### The band gap and electron affinity of films that contain cadmium

Listed below are 9 films that contain cadmium together with their band gap and electron affinity, as calculated in GPAW at the PBE level. The geometries used here come from an earlier relaxation with LDA.

| crystal | crystal structure | film | band gap (eV) | electron affinity (eV) |
|---|---|---|---|---|
| ZnCdSb3I(010) | Cc | 10.0 Å | 0.36 | 4.2 |
| CdO(110) | zinc blende | 10.6 Å | 0.41 | 5.2 |
| CdHgSeS(11-20) | R3m | 8.4 Å | 1.13 | 4.4 |
| ZnCd2Te2Se(010) | Imm2 | 6.5 Å | 1.28 | 3.8 |
| Cd2SeS(100) | Pmn2_1 | 8.3 Å | 1.80 | 4.1 |
| Mg2ZnCdO4(11-20) | P3m1 | 6.6 Å | 1.80 | 3.9 |
| CdTe(10-10) | wurtzite | 3.9 Å | 1.82 | 3.4 |
| MgCdTe2(11-20) | P3m1 | 9.1 Å | 2.19 | 3.4 |
| Mg2CdHg2Te3S2(010) | Cm | 4.4 Å | 2.28 | 3.4 |

The electron affinity and the band gap tend to move in opposite directions: a larger electron affinity mostly goes with a smaller band gap. One case running against this is Cd2SeS(100), whose electron affinity (4.1 eV) exceeds that of ZnCd2Te2Se(010) (3.8 eV) while its band gap (1.80 eV) is larger than that of ZnCd2Te2Se(010) (1.28 eV). The 3 crystals that contain magnesium have a mean band gap of 2.09 eV, the others a mean of 1.13 eV.